## Computed volume per atom, formation energy and Debye temperature for crystals that contain nitrogen

This table contains volume per atom, formation energy and Debye temperature of 14 crystals that contain nitrogen, computed at the MACE-MPA-0 level with MACE 0.3.16.

| crystal | volume per atom (Å³) | formation energy (eV/atom) | elastic Debye temperature (K) |
|---|---|---|---|
| Hf2GeN4 (Pm) | 14.956 | -1.024 | 297.71 |
| Sc3In2N5 (R3m) | 15.274 | -0.959 | 398.41 |
| Hf3Nb2Cr3N8 (Pm) | 10.356 | -1.059 | 461.45 |
| ScN (zinc blende) | 14.727 | -1.665 | 478.95 |
| YSc2In2N5 (C2/m) | 12.712 | -1.002 | 568.48 |
| ZrHfTiN3 (C2/m) | 11.248 | -1.748 | 570.77 |
| Zr4NbN5 (R-3m) | 11.975 | -1.594 | 575.64 |
| ZrHfTi2N4 (Cmme) | 10.870 | -1.745 | 603.02 |
| Hf2TiC2N (P3m1) | 11.578 | -1.270 | 608.34 |
| Ti4CrMoN6 (C2/m) | 9.404 | -1.304 | 680.39 |
| NbMoN2 (P-3m1) | 10.487 | -0.660 | 688.28 |
| CrMo2N3 (R-3c) | 9.438 | -0.387 | 705.26 |
| Ti5C2N3 (R-3m) | 9.833 | -1.437 | 948.78 |
| ZrSi5N8 (R-3m) | 9.424 | -0.829 | 1004.98 |

The Debye temperature ranges from 297.71 K for Hf2GeN4 to 1004.98 K for ZrSi5N8. Where the volume per atom is larger, the Debye temperature is usually lower. One exception is given by Zr4NbN5 and Hf3Nb2Cr3N8, with values of volume per atom of 11.975 Å³ and 10.356 Å³ and values of Debye temperature of 575.64 K and 461.45 K. Here the crystal with the larger volume per atom, Zr4NbN5, has the higher Debye temperature. Although the volume per atom is almost equal for CrMo2N3 (9.438 Å³) and ZrSi5N8 (9.424 Å³), the Debye temperature differs clearly, at 705.26 K against 1004.98 K.